Crystals of two elements: longitudinal speed of sound, density and elastic constant C12

Calculated values of the longitudinal speed of sound, density and elastic constant C12 follow for 13 crystals of two elements. The method is r2SCAN, and the program is VASP 6.6.1.

```
crystal             longitudinal speed of sound (km/s)  density (g/cm³)  C12 (GPa)
MgTe (zinc blende)                                3.88            3.742         32
VN (rock salt)                                    9.57            6.232        178
LaAg2 (P6/mmm)                                    3.19            7.949         77
RuSi (P2_13)                                      6.73            8.219        173
LuS (rock salt)                                   4.49            8.862         27
IrSi2 (fluorite)                                  5.09            9.006        189
PbO (P4_2/mmc)                                    3.03            9.400         16
CdAg (WC type)                                    3.43            9.658         70
MgW2 (cubic Laves)                                4.68           12.027        141
Au2O (Pn-3m)                                      3.07           12.846        112
Rh7W (Fm-3m)                                      6.22           13.439        212
PtRu3 (Cu3Au type)                                6.33           14.811        221
Ta3Sb (Pm-3n)                                     4.64           15.035        106
```

The longitudinal speed of sound ranges from 3.03 km/s for PbO to 9.57 km/s for VN. Crystals with a higher longitudinal speed of sound mostly have a higher elastic constant C12 as well. LuS and Au2O run against this tendency. LuS has the higher longitudinal speed of sound, 4.49 km/s against 3.07 km/s, but its elastic constant C12, 27 GPa, is lower than the 112 GPa of Au2O. The same deviation also occurs for MgTe and LaAg2. With 3.88 km/s, MgTe has the higher longitudinal speed of sound of the two (LaAg2: 3.19 km/s), yet its elastic constant C12 of 32 GPa is lower than the 77 GPa of LaAg2.